## Calculated band gap and effective electron mass of crystals of space group R-3c

Here we look at 9 crystals of space group R-3c. Their band gap and effective electron mass were calculated with PBE, using Quantum ESPRESSO 7.5, and are collected in the table.

| crystal | band gap (eV) | electron mass (mₑ) |
|---|---|---|
| Rh2O3 | 0.6 | 2.543 |
| Sc2O3 | 4.2 | 1.727 |
| Na3CuO2 | 1.7 | 0.844 |
| Bi2O3 | 2.2 | 0.774 |
| CdCO3 | 2.6 | 0.571 |
| Ag3BO3 | 0.9 | 0.582 |
| Cs4BaBr6 | 4.3 | 0.385 |
| ScBO3 | 4.2 | 1.558 |
| NbCuO3 | 0.3 | 0.524 |

The largest band gap in the table is that of Cs4BaBr6, at 4.3 eV. At the other end stands NbCuO3, with 0.3 eV. If we sort the crystals by effective electron mass, the band gap goes up and down without a clear pattern.

With PBE, calculated band gaps usually fall below the measured values.